# Calculated Fermi velocity and density of states near the Fermi level of crystals of the CdI2 type

The table below lists the Fermi velocity and density of states near the Fermi level of 11 crystals of the CdI2 type, as calculated with r2SCAN in GPAW 26.7.0. The crystal structures had been relaxed beforehand with PBEsol. It should be kept in mind that the mean atomic mass is determined by the formula, not by the calculations.

| crystal | mean Fermi velocity (×10⁵ m/s) | DOS within 0.2 eV of the Fermi level (states/eV per atom) | mean atomic mass (u) |
|---|---|---|---|
| TiW2 | 3.826 | 0.98 | 138.52 |
| Co2Pt | 4.559 | 0.70 | 104.32 |
| Nb2B | 4.211 | 0.61 | 65.54 |
| PtBi2 | 9.070 | 0.59 | 204.35 |
| Co2Cu | 5.073 | 0.52 | 60.47 |
| Nb2Ge | 5.339 | 0.52 | 86.15 |
| Nb2Si | 6.095 | 0.46 | 71.30 |
| TaW2 | 7.800 | 0.42 | 182.88 |
| Ta2Ge | 3.895 | 0.39 | 144.84 |
| Ta2Si | 4.973 | 0.36 | 129.99 |
| Nb2C | 3.346 | 0.33 | 65.94 |

At the extremes of the table are TiW2, whose density of states near the Fermi level of 0.98 states/eV per atom is the highest density of states near the Fermi level listed, and Nb2C, whose density of states near the Fermi level of 0.33 states/eV per atom is the lowest density of states near the Fermi level. No clear relation between the density of states near the Fermi level and the Fermi velocity is evident in this table.